### Computed minimum direct gap and mean nearest-neighbour distance for a set of films that contain magnesium

Listed below are 7 films that contain magnesium with their minimum direct gap and mean nearest-neighbour distance, calculated in GPAW 26.7.0 at the PBEsol level.

| crystal | crystal structure | film | minimum direct gap (eV) | mean nearest-neighbour distance (Å) |
|---|---|---|---|---|
| MgGeO3(0001) | R-3 | 4.6 Å | 3.511 | 1.9028 |
| MgGe3SnO8(100) | – | 10 Å, Sn at the surface | 3.424 | 1.9097 |
| MgZnO2(11-20) | – | 8 Å, Zn at the surface | 2.029 | 1.9176 |
| MgCdSnO4(010) | – | 10 Å, Mg at the surface | 1.355 | 2.0501 |
| Mg3Se2S(11-20) | P3m1 | 4.1 Å | 2.821 | 2.4284 |
| MgZnSe2(11-20) | P3m1 | 8.2 Å | 2.397 | 2.4328 |
| MgGeSe3(11-20) | R3c | 9.9 Å | 1.099 | 2.4353 |

As a tendency, the crystals with the larger mean nearest-neighbour distances have the smaller minimum direct gaps. Compared with MgZnO2(11-20), Mg3Se2S(11-20) has a larger mean nearest-neighbour distance (2.4284 Å against 1.9176 Å) but a minimum direct gap that is larger (2.821 eV against 2.029 eV). This pair runs against the tendency. A further exception concerns MgZnSe2(11-20) and MgCdSnO4(010): MgZnSe2(11-20) has the larger mean nearest-neighbour distance (2.4328 Å against 2.0501 Å), yet its minimum direct gap is larger (2.397 eV against 1.355 eV). The mean nearest-neighbour distance of MgGe3SnO8(100), 1.9097 Å, is close to that of MgZnO2(11-20), 1.9176 Å. Their minimum direct gaps differ clearly: 3.424 eV against 2.029 eV.